**Crystals that contain lutetium, calculated formation energy, band gap and refractive index**

The table below lists the formation energy, band gap and refractive index of 6 crystals that contain lutetium, calculated with PBE in VASP.

| crystal | structure | formation energy (eV/atom) | band gap (eV) | long-wavelength refractive index |
|---|---|---|---|---|
| LaLu3Cl4O4 | I4mm | -3.00 | 4.33 | 1.966 |
| LaLu2YO6 | P-3m1 | -3.48 | 3.17 | 2.031 |
| LuGaO3 | R3c | -2.62 | 3.05 | 2.120 |
| LuNbSi2O8 | I-4m2 | -2.89 | 2.72 | 2.129 |
| LuBiO3 | P3m1 | -2.34 | 1.98 | 2.465 |
| LuYGaN3 | Imm2 | -1.10 | 1.18 | 3.080 |

The refractive index ranged from 1.966 for LaLu3Cl4O4 to 3.080 for LuYGaN3. Ranking the crystals by refractive index gave the ranking by band gap turned upside down, with no exception.